The table lists the maximum atomic spin moment, band gap on the k-point mesh and volume per atom of 11 crystals of three elements, calculated with PBE+U in VASP 6.6.1. Zero stands for any gap under 0.1 eV. The mean atomic mass does not come from the calculations. It follows directly from the formula.

```
crystal	mean atomic mass (u)	max. spin moment of an atom (μB)	gap on the k-point mesh (eV)	volume per atom (Å³)
CoRhF5 (C2/c)	37	2.8	0.84	13.2
CaCrF5 (C2/c)	27	2.9	3.55	14.8
Li5CoF8 (R-3m)	18	3.3	2.08	10.3
CrSbF7 (P2_1/m)	34	3.8	1.33	14.0
Cr3FeO6 (Cmc2_1)	31	4.2	1.66	10.3
K3Mn2O4 (Fddd)	32	4.3	0.00	17.2
MnBi4O8 (P6_3mc)	78	4.5	0.00	17.0
Eu2SnP2 (Ibam)	97	6.7	0.00	28.8
Eu5CuSb3 (P6_3/mcm)	132	6.8	0.00	32.3
LiGdO2 (Pnma)	49	6.8	4.38	13.2
Gd2Ge2Pb (P4/mbm)	133	7.0	0.00	24.9
```

A larger band gap on the k-point mesh usually goes with a smaller volume per atom in this set. One exception is CaCrF5 compared with CoRhF5. Its band gap on the k-point mesh is larger (3.55 eV against 0.84 eV), while its volume per atom is larger (14.8 Å³ against 13.2 Å³).